This memo covers 17 films that contain nitrogen. Their work function, density of states near the Fermi level and mean nearest-neighbour distance come from r2SCAN calculations run in the unnamed plane-wave code and are given in the table that follows.

```
crystal,crystal structure,film,work function (eV),DOS within 0.2 eV of the Fermi level (states/eV per atom),mean nearest-neighbour distance (Å)
TiNbCN(010),C2/m,7.7 Å,3.5,0.411,2.076
ZrTi2N3(10-10),P-3m1,5.3 Å,4.1,0.377,1.947
NbMoN2(11-20),P3m1,7.3 Å,3.9,0.573,2.094
ZrN(10-10),–,"8 Å, Zr at the surface",3.6,0.358,2.228
NbN(110),zinc blende,11.8 Å,4.3,0.489,2.018
Sc2CN(110),P4/mmm,4.6 Å,4.2,0.531,2.203
ZrHfNbN3(010),Imm2,6.8 Å,2.2,0.330,2.173
Y4HfN5(110),I4/m,21.3 Å,1.8,0.204,2.301
Ta2Mo2CN(100),I-4m2,6.5 Å,4.1,0.686,2.092
TiW2CN2(11-20),P-6m2,5.7 Å,4.4,0.636,2.056
VMoN2(11-20),P-6m2,5.6 Å,3.9,0.609,1.972
VWN2(100),Imm2,9.8 Å,4.6,0.417,2.060
WMoN2(11-20),P3m1,8.7 Å,4.1,0.525,1.984
V8N(100),P4_2/mnm,17.2 Å,4.8,1.006,2.199
NbW2CN2(100),C2,6.1 Å,3.4,0.436,2.076
Zr2AsN(110),P4/mmm,10.1 Å,3.7,0.433,2.296
TaMoCN(11-20),P-6m2,7.2 Å,3.7,0.336,2.061
```

Sorting by work function and by density of states near the Fermi level gives broadly similar orders, since crystals with a larger work function tend to have a higher density of states near the Fermi level. VWN2(100) and VMoN2(11-20) go against this tendency. The work function of VWN2(100) (4.6 eV) is larger than that of VMoN2(11-20) (3.9 eV), yet its density of states near the Fermi level (0.417 states/eV per atom) is lower than the density of states near the Fermi level of VMoN2(11-20) (0.609 states/eV per atom). Of the crystals listed, V8N(100) has the highest density of states near the Fermi level (1.006 states/eV per atom) and Y4HfN5(110) has the lowest density of states near the Fermi level (0.204 states/eV per atom). Averaged over the 3 crystals that contain vanadium, the density of states near the Fermi level is 0.677 states/eV per atom, compared with 0.452 states/eV per atom for the remaining crystals.